# On the density and volume per atom of crystals of space group R-3m

For 18 crystals of space group R-3m we list here the density and volume per atom, which were obtained from calculations with CHGNet 0.3.0, carried out in the chgnet package. Of the quantities in the table, only the mean atomic mass is not a calculated result, being given by the formula of each crystal.

| crystal | density (g/cm³) | mean atomic mass (u) | volume per atom (Å³) |
|---|---|---|---|
| LiAlO2 | 3.3 | 16.5 | 8.311 |
| TaAlO4 | 7.8 | 45.3 | 9.638 |
| NiCu5O8 | 5.9 | 36.0 | 10.225 |
| TiBe3 | 3.0 | 18.7 | 10.233 |
| Sc3AlN4 | 4.2 | 27.2 | 10.719 |
| Sc3GaN4 | 4.9 | 32.6 | 11.058 |
| Sc3InN4 | 5.3 | 38.2 | 11.878 |
| NaScO2 | 3.5 | 25.0 | 11.942 |
| ZrHfN2 | 10.3 | 74.4 | 11.950 |
| ZrTaC2 | 10.2 | 74.0 | 12.107 |
| Sr2TiSnO6 | 5.6 | 43.8 | 13.088 |
| CoNi3Si8 | 4.9 | 38.3 | 13.097 |
| Li2Ga4PtRh | 8.5 | 73.8 | 14.437 |
| InAgO2 | 6.8 | 63.7 | 15.485 |
| LaCuO2 | 5.3 | 58.6 | 18.248 |
| In4CoAu | 9.0 | 119.2 | 22.057 |
| Sb | 6.6 | 121.8 | 30.638 |
| Pb2TeS | 7.7 | 143.5 | 31.038 |

Comparing the volume per atom with the mean atomic mass, one finds that the two mostly rise together, a larger volume per atom going with a higher mean atomic mass in most of the table. A departure from this tendency is seen for NaScO2 and TaAlO4. Of the two, NaScO2 has the larger volume per atom, 11.942 Å³ compared with 9.638 Å³, whereas its mean atomic mass, 25.0 u, is lower than the 45.3 u of TaAlO4. LaCuO2 and ZrHfN2 form another such case. The volume per atom of LaCuO2 (18.248 Å³) is larger than that of ZrHfN2 (11.950 Å³), and still the mean atomic mass of LaCuO2 is lower, at 58.6 u compared with 74.4 u.